## Table of band gaps for crystals that contain fluorine

Values of band gaps are given for 10 crystals that contain fluorine. They were obtained from PBEsol+D3(BJ) calculations run in GPAW 26.7.0. Structures: relaxed with PBE prior to these calculations. Mean atomic mass: computed from the formula, independent of the calculations.

```json
[
  {"crystal": "KBe2BO3F2 (R32)", "band gap (eV)": 6.0, "mean atomic mass (u)": 17},
  {"crystal": "MgZnF4 (P-42_1m)", "band gap (eV)": 4.5, "mean atomic mass (u)": 28},
  {"crystal": "Ca2NF (R-3m)", "band gap (eV)": 1.9, "mean atomic mass (u)": 28},
  {"crystal": "KGaF4 (I4/mcm)", "band gap (eV)": 4.7, "mean atomic mass (u)": 31},
  {"crystal": "SrMgF4 (Cmc2_1)", "band gap (eV)": 6.5, "mean atomic mass (u)": 31},
  {"crystal": "KInF4 (I4/mcm)", "band gap (eV)": 3.3, "mean atomic mass (u)": 38},
  {"crystal": "Ga4P3F3 (C2)", "band gap (eV)": 0.7, "mean atomic mass (u)": 43},
  {"crystal": "CdF2 (fluorite)", "band gap (eV)": 2.7, "mean atomic mass (u)": 50},
  {"crystal": "Ga4As3F3 (C2)", "band gap (eV)": 0.0, "mean atomic mass (u)": 56},
  {"crystal": "Cd2AsF (P-6m2)", "band gap (eV)": 0.0, "mean atomic mass (u)": 80}
]
```

Within the table, the 3 crystals that contain potassium show a mean band gap of 4.7 eV, compared with 2.3 eV for those that do not. Crystals with a higher mean atomic mass tend to have a smaller band gap. A deviation: KGaF4 has mean atomic mass 31 u and band gap 4.7 eV, while Ca2NF has mean atomic mass 28 u and band gap 1.9 eV. Although the mean atomic mass of KGaF4 is higher, its band gap is larger.